Band gap and formation energy of crystals that contain selenium

For 10 crystals that contain selenium, the band gap and formation energy given below were obtained from r2SCAN calculations carried out in VASP. The mean atomic mass is included for reference. It is derived from the formula rather than from the calculations.

```
crystal      structure  band gap (eV)  formation energy (eV/atom)  mean atomic mass (u)
AgSbTeSe         I-4m2           0.00                     −0.0796                 109.1
PdSe          wurtzite           0.00                     −0.1210                  92.7
Sn3TeSe2          P2/m           0.00                     −0.3402                 106.9
Sn3Se2S           Immm           0.00                     −0.3979                  91.0
Bi4SeS3I4           Pm           2.03                     −0.5616                 126.6
Nb6PbSe16         Amm2           0.00                     −0.5749                  88.2
LiSbSe2           Cmme           0.00                     −0.7055                  71.7
TaNbV2Se8          P-1           0.00                     −0.8027                  84.0
TiSeS       I2_12_12_1           1.31                     −1.1475                  53.0
Ba2GeSe2S2      P2_1/m           2.22                     −1.6407                  81.3
```

AgSbTeSe and Ba2GeSe2S2 mark the two ends of the formation energy range, at −0.0796 eV/atom and −1.6407 eV/atom respectively. A higher formation energy is, for most entries, accompanied by a higher mean atomic mass.

Compared with Bi4SeS3I4, PdSe combines a higher formation energy (−0.1210 eV/atom versus −0.5616 eV/atom) with a lower mean atomic mass (92.7 u versus 126.6 u), contrary to the tendency stated above. Separating the 4 crystals that contain sulfur from the others gives mean formation energies of −0.9369 eV/atom and −0.4373 eV/atom, respectively.